For 8 crystals of three elements, the mean nearest-neighbour distance, formation energy and density below were calculated with SevenNet-0 in SevenNet 0.13.0. The mean atomic mass is not a calculated result. It follows from the formula.

```
crystal          structure  mean nearest-neighbour distance (Å)  formation energy (eV/atom)  density (g/cm³)  mean atomic mass (u)
SiPb2N4                 Cc                                 1.96                        0.44             8.36                 71.22
LaNi2Si2            I4/mmm                                 2.51                       −0.81             6.35                 62.49
BaRuO3    cubic perovskite                                 2.20                       −1.76             7.07                 57.28
ZrHfO4                Pmmm                                 2.11                       −3.45             7.09                 55.62
Zr2CN                 C2/c                                 2.31                       −1.34             6.79                 52.12
NbInO4                P2/c                                 1.98                       −2.21             5.95                 45.29
In2Ge2O7              C2/m                                 1.84                       −1.67             5.46                 44.26
NbCuO3                 R3c                                 1.97                       −1.84             5.90                 40.89
```

At 8.36 g/cm³, the density of SiPb2N4 is the highest. At 5.46 g/cm³, that of In2Ge2O7 is the lowest. Crystals with a higher density mostly have a higher mean atomic mass. Compare ZrHfO4 and LaNi2Si2: ZrHfO4 has the higher density (7.09 g/cm³, 6.35 g/cm³), but the lower mean atomic mass (55.62 u, 62.49 u). Although LaNi2Si2 has heavier atoms than ZrHfO4, its volume per atom is 16.33 Å³ against 13.03 Å³. As density is mean atomic mass over volume per atom, this makes LaNi2Si2 the less dense. Split the table: 5 crystals contain oxygen, with a mean density of 6.29 g/cm³. The others average 7.17 g/cm³.